### Computed band gaps of crystals that contain indium

Calculated values of band gaps follow for 16 crystals that contain indium. Method: LDA. Program: GPAW. Structures were not relaxed in these runs. They had been relaxed earlier with PBE. The calculations do not give the mean atomic mass. The formula fixes it.

| crystal | structure | mean atomic mass (u) | band gap (eV) |
|---|---|---|---|
| Y2In8Co | P4/mmm | 105 | 0.0 |
| YAl2InN4 | Pmm2 | 39 | 0.5 |
| Al3InO6 | Pm | 29 | 1.5 |
| Ca2InAuO4 | P4/mmm | 57 | 0.0 |
| Al2GaInO6 | R32 | 33 | 2.6 |
| InP | R-3m | 73 | 0.2 |
| AlIn3As4 | Pmm2 | 84 | 0.0 |
| InMo6As | Pm-3 | 96 | 0.0 |
| AlGaIn2P4 | P3m1 | 56 | 0.5 |
| Al3InO6 | R3 | 29 | 3.4 |
| GaInO3 | R3m | 47 | 1.0 |
| Al2In3As2P3 | Cm | 64 | 0.6 |
| GaIn2Sb2As | P3m1 | 103 | 0.0 |
| GaInP2 | R3m | 62 | 0.4 |
| LuGaIn2O6 | R3 | 57 | 1.8 |
| In3Sn | I4/mmm | 116 | 0.0 |

For crystals that contain oxygen (6 of them), the average band gap is 1.7 eV. For the others it is 0.2 eV. Crystals with a higher mean atomic mass mostly have a smaller band gap. Compare InP and Ca2InAuO4. Mean atomic mass: 73 u and 57 u. Band gap: 0.2 eV and 0.0 eV. So InP has the higher mean atomic mass but the larger band gap.